The table summarizes the formation energy and net spin moment per atom computed for 13 crystals of space group P6_3/mcm, using the PBE+U method as implemented in VASP 6.6.1.

| crystal | formation energy (eV/atom) | net moment per atom (μB) |
|---|---|---|
| Eu2Lu3Si3 | −0.44 | 1.80 |
| Gd3Hf2AuBi3 | −0.52 | 2.47 |
| Gd5Ga3B | −0.35 | 4.15 |
| Eu5Ge3B | −0.18 | 4.07 |
| Eu3Y2Bi3 | −0.77 | 2.92 |
| Eu5NiSn3 | −0.43 | 3.92 |
| Gd3MnPb3Bi2 | −0.33 | 2.03 |
| Eu5NiPb3 | −0.37 | 3.94 |
| Gd3ZrBi5 | −0.67 | 0.79 |
| Cr2InFe3O9 | −1.92 | 0.07 |
| Gd2Zr3Ir3 | −0.57 | 1.83 |
| Eu5AgSn3 | −0.51 | 4.04 |
| Gd3TiSb5 | −0.85 | 0.79 |

A broad positive correlation between formation energy and net spin moment per atom is observed, with a higher formation energy mostly going together with a larger net spin moment per atom. This tendency is not followed by Gd3MnPb3Bi2 and Eu5AgSn3. Although the formation energy of Gd3MnPb3Bi2 is higher (−0.33 eV/atom against −0.51 eV/atom), its net spin moment per atom of 2.03 μB is smaller than the 4.04 μB of Eu5AgSn3. Another deviation is observed for Eu2Lu3Si3 relative to Eu3Y2Bi3. The formation energy of Eu2Lu3Si3 is higher, at −0.44 eV/atom compared with −0.77 eV/atom, whereas its net spin moment per atom is smaller, at 1.80 μB compared with 2.92 μB. When the crystals are divided according to whether they contain europium, mean net spin moments per atom of 3.45 μB (for the 6 that do) and 1.73 μB (for the others) are obtained.